## Crystals that contain rubidium compared by elastic constant C11, elastic constant C44 and formation energy

Below are 11 crystals that contain rubidium with their elastic constant C11, elastic constant C44 and formation energy, all computed at the PBEsol level using the unnamed plane-wave code.

| crystal | C11 (GPa) | C44 (GPa) | formation energy (eV/atom) |
|---|---|---|---|
| RbZnF3 (cubic perovskite) | 127 | 38.86 | −2.54 |
| Rb2KTa3O9 (P3m1) | 281 | 43.58 | −2.68 |
| Rb2AgPdF6 (I4/mmm) | 76 | 13.84 | −1.88 |
| RbPb2AsBr2 (P-6m2) | 41 | 19.15 | −0.85 |
| Rb4TaGaF12 (P-3m1) | 40 | 1.60 | −3.00 |
| Rb3W2Cl9 (P6_3/mmc) | 24 | 6.42 | −1.41 |
| Rb4Br3Cl (Im-3m) | 39 | 7.49 | −1.86 |
| Rb2KTa2NbO9 (P3m1) | 255 | 33.04 | −2.64 |
| RbTi2PC (P4mm) | 127 | 0.05 | −0.43 |
| RbLuAsI (R3m) | 56 | 14.88 | −1.19 |
| Rb4VGaF12 (P-3m1) | 40 | 1.80 | −2.83 |

The highest formation energy in the table belongs to RbTi2PC (−0.43 eV/atom), the lowest to Rb4TaGaF12 (−3.00 eV/atom). In this table, elastic constant C44 and formation energy show no clear relation. Averaged over the 3 entries that contain tantalum, the formation energy is −2.77 eV/atom. For the rest it is −1.62 eV/atom.